Each row gives one of 13 point defects in crystals that contain phosphorus, with the distance to the site's neighbours and change in volume per atom calculated with PBE+D3(BJ) in CP2K 2026.2.

```
crystal      crystal structure                                             defect  mean distance to neighbours (Å)  change in volume (%)
AlTlAsP                   P3m1                                             25% Sn                             2.86                 2.098
In5As2P3                    Cm                                           16.7% Sn                             2.78                 3.630
In4AsP3                   Amm2                         Sb-doped, cell of 32 atoms                             2.76                 1.367
GaIn2AsP2                 P3m1                         Pb-doped, cell of 24 atoms                             2.74                 3.773
In3Sb2P                   P3m1                         Cd-doped, cell of 24 atoms                             2.72                −0.735
AlInP2                     R3m                                           14.3% Sn                             2.65                 2.366
AlIn7As6P2                  Pm                                           8.33% Ge                             2.63                 0.027
In4As3P                  P-4m2                         Cd-doped, cell of 32 atoms                             2.61                −0.332
GaIn3AsP3                 Pmm2                                           8.33% Cd                             2.56                −0.297
Ca2P                      R-3m    8.33% O, −1% biaxial strain in the (0001) plane                             2.56                −1.788
GaP                      I-4m2  12.5% Zn, +1.5% biaxial strain in the (001) plane                             2.35                −0.476
Ga3In3As4P2               C222                          C-doped, cell of 24 atoms                             2.14                −3.795
Al4PN3                    P3m1                                            8.33% C                             1.94                −0.085
```

The largest distance to the site's neighbours is found for AlTlAsP with 25% Sn and the smallest for Al4PN3 with 8.33% C, with 2.86 Å and 1.94 Å. Where the distance to the site's neighbours is larger, the change in volume per atom is usually larger as well. One exception is Cd-doped In3Sb2P. It has a larger distance to the site's neighbours than Al4PN3 with 8.33% C, 2.72 Å against 1.94 Å, but a smaller change in volume per atom, −0.735 % against −0.085 %. With almost equal distance to the site's neighbours, 2.74 Å for Pb-doped GaIn2AsP2 and 2.72 Å for Cd-doped In3Sb2P, the two differ clearly in change in volume per atom: 3.773 % against −0.735 %.